Crystals that contain tantalum: density of states near the Fermi level and volume per atom

Data: density of states near the Fermi level and volume per atom of 14 crystals that contain tantalum, each value calculated in VASP with TPSS.

| crystal | DOS within 0.2 eV of the Fermi level (states/eV per atom) | volume per atom (Å³) |
|---|---|---|
| TaNbS8 (P422) | 0.250 | 18.933 |
| TiTaN (P4/nmm) | 0.944 | 12.588 |
| ZrTaNb2N4 (P3m1) | 0.212 | 11.135 |
| Ta2C (CdI2 type) | 0.242 | 13.841 |
| Ba2TaBiO6 (P4/mmm) | 0.098 | 16.018 |
| LaTaCd2N4 (I-4m2) | 0.066 | 14.354 |
| TaIrSi2 (Pmc2_1) | 0.323 | 14.506 |
| TaGe (P6_3/mmc) | 0.840 | 21.514 |
| TaNbN (P4/nmm) | 0.597 | 13.247 |
| TaGe (zinc blende) | 0.789 | 24.777 |
| Ta3Mo2 (Fmmm) | 0.816 | 16.945 |
| TaB (rock salt) | 0.184 | 12.031 |
| NaLiTa2S6 (Cmmm) | 0.183 | 20.441 |
| TaSiC2 (P3m1) | 0.479 | 12.341 |

- Highest value of density of states near the Fermi level: TiTaN, 0.944 states/eV per atom. Lowest value: LaTaCd2N4, 0.066 states/eV per atom.
- No clear connection between the density of states near the Fermi level and the volume per atom can be seen here.
- For TaB, the density of states near the Fermi level is 0.184 states/eV per atom and the volume per atom is 12.031 Å³. For NaLiTa2S6, these are 0.183 states/eV per atom and 20.441 Å³. The density of states near the Fermi level is nearly the same, the volume per atom clearly is not.